Calculations with PBEsol in CP2K give the densities of states near the Fermi level of the 9 crystals of space group P2_1 collected in the table. All structures had first been relaxed with r2SCAN, and the calculations were then done on them. The mean atomic mass follows from the formula of each crystal and is not among the calculated results.

| crystal | mean atomic mass (u) | DOS within 0.2 eV of the Fermi level (states/eV per atom) |
|---|---|---|
| Re2SiGe | 118.3 | 0.684 |
| Mn2SiGe | 52.6 | 0.579 |
| CoPdSi2 | 55.4 | 0.434 |
| CoPtSi2 | 77.5 | 0.395 |
| CoIrSiGe | 88.0 | 0.345 |
| NiPdSiGe | 66.5 | 0.308 |
| NiPdSi2 | 55.3 | 0.297 |
| NiRuSiGe | 65.1 | 0.217 |
| PdRuSiGe | 77.1 | 0.151 |

Looking down the column for density of states near the Fermi level, we find the highest value for Re2SiGe (0.684 states/eV per atom) and the lowest for PdRuSiGe (0.151 states/eV per atom). Knowing the mean atomic mass of a crystal in this table tells us little about its density of states near the Fermi level. If we separate the 3 crystals that contain nickel from the rest, we find a mean density of states near the Fermi level of 0.274 states/eV per atom for them and of 0.431 states/eV per atom for the others.